**Films with (001) faces: work function and density of states near the Fermi level**

The following work function and density of states near the Fermi level of 12 films with (001) faces come from calculations I ran in VASP with optB86b-vdW. All structures used here had first been relaxed with r2SCAN.

| crystal | crystal structure | film | work function (eV) | DOS within 0.2 eV of the Fermi level (states/eV per atom) |
|---|---|---|---|---|
| CoIrSiGe(001) | P2_1 | 14.1 Å | 4.9 | 0.65 |
| CdO(001) | rock salt | 14.1 Å | 5.1 | 0.20 |
| HfSi(001) | Pnma | 10.4 Å | 4.2 | 0.63 |
| LaGa2(001) | Imma | 4.2 Å | 3.1 | 1.13 |
| V3Cu2(001) | I4/mmm | 20.6 Å | 4.7 | 0.90 |
| PdSe2(001) | Pa-3 | 12.5 Å | 5.1 | 0.43 |
| Nb2MoSi6(001) | C222 | 19.6 Å | 4.1 | 0.49 |
| Zn2C(001) | P4_2/mnm | 4.9 Å | 4.6 | 0.59 |
| PtGe(001) | Pnma | 15.2 Å | 4.8 | 0.36 |
| ZrN(001) | rock salt | 15.9 Å | 2.5 | 0.36 |
| NiGe(001) | Pnma | 11.5 Å | 4.6 | 0.46 |
| TiNbN2(001) | I4_1/amd | 10.7 Å | 3.3 | 0.45 |

Sorting by density of states near the Fermi level does not bring the work function into any clear order. The density of states near the Fermi level is highest for LaGa2(001) and lowest for CdO(001).